Calculated distance to the site's neighbours and change in volume per atom of point defects in crystals that contain silicon

We calculated the distance to the site's neighbours and change in volume per atom of 6 point defects in crystals that contain silicon. The calculations used vdW-DF-C09 and were run in SIESTA.

```
crystal	crystal structure	defect	mean distance to neighbours (Å)	change in volume (%)
SiGe	Imm2	20% As	2.52	1.2
Zn2SiSnN4	Pc	12.5% Al	1.92	0.3
CaSi2	R-3m	25% Sc	2.82	-4.8
HfNbSiGeO8	I-4m2	12.5% N	1.71	-0.4
SiGe5Sn2	P3m1	25% In	2.62	-0.2
Si5GeSn4	Cm	25% Sb	2.67	0.6
```

The largest change in volume per atom belongs to SiGe with 20% As, at 1.2 %. The smallest belongs to CaSi2 with 25% Sc, at −4.8 %. The change in volume per atom does not follow the distance to the site's neighbours in any clear way here.